### Calculated band gap, density of states near the Fermi level and surface energy of films with (11-20) faces that contain aluminium

We calculated the band gap, density of states near the Fermi level and surface energy of 16 films with (11-20) faces that contain aluminium with PBE in CP2K 2026.2, and the table summarizes the results.

```
crystal           crystal structure    film  band gap (eV)  DOS within 0.2 eV of the Fermi level (states/eV per atom)  surface energy (J/m²)
AlB2(11-20)                  P6/mmm   9.0 Å            0.0                                                      0.178                    2.1
Al3NiCu(11-20)                 P3m1   6.2 Å            0.0                                                      0.367                    1.4
Al3CuPt(11-20)                 P3m1   4.2 Å            0.0                                                      0.397                    1.3
AlWCN(11-20)                   P3m1   4.7 Å            0.0                                                      0.426                    1.7
Al(11-20)                       hcp  21.5 Å            0.0                                                      0.448                    1.0
Al4CoRh(11-20)                 R-3m   8.1 Å            0.0                                                      0.465                    1.4
Al3NiPt(11-20)                 P3m1   4.1 Å            0.0                                                      0.523                    1.5
TiTaAlC(11-20)                P-3m1   6.2 Å            0.0                                                      0.602                    2.6
Al4CoRu(11-20)                 R-3m   8.1 Å            0.0                                                      0.624                    1.5
TiNbAlC(11-20)               P6_3mc   6.2 Å            0.0                                                      0.690                    2.5
TiAl(11-20)                 WC type   5.8 Å            0.0                                                      0.702                    1.5
AlNiCu(11-20)                  P3m1   6.7 Å            0.0                                                      0.816                    1.5
Al3CoNiAg(11-20)               P3m1   4.2 Å            0.0                                                      0.839                    1.3
AlNiCu2(11-20)                 P3m1   4.0 Å            0.0                                                      0.852                    1.6
SrAlGe(11-20)                 P-6m2   4.3 Å            0.0                                                      0.986                    0.8
Sc2Al(11-20)               P6_3/mmc  12.2 Å            0.0                                                      1.240                    1.3
```

Knowing the density of states near the Fermi level of a crystal in this table tells you little about its surface energy. With densities of states near the Fermi level of 0.690 states/eV per atom and 0.702 states/eV per atom, TiNbAlC(11-20) and TiAl(11-20) are hardly different in this respect. Their surface energies, 2.5 J/m² and 1.5 J/m², are clearly apart.